For 6 sheets that contain bismuth, the table lists net spin moment per atom and band gap. These are calculated values, obtained with LDA (VWN) in FLEUR. For the geometries, I used structures that had been relaxed with PBE beforehand.

| crystal | net moment per atom (μB) | band gap (eV) |
|---|---|---|
| MnBiSbSe4 | 0.71 | 0.26 |
| MnBiSbTe4 | 0.71 | 0.46 |
| MnBi2Te2S2 | 0.71 | 0.43 |
| CrBi2Te2S2 | 0.57 | 0.00 |
| NiBi2Te2S2 | 0.19 | 0.00 |
| ZrTiBi2Br2 | 0.05 | 0.00 |

The table suggests that the band gap tends to be larger in crystals whose net spin moment per atom is larger, at least as a rule. The 3 crystals that contain manganese have a mean net spin moment per atom of 0.71 μB, compared with 0.27 μB for the rest.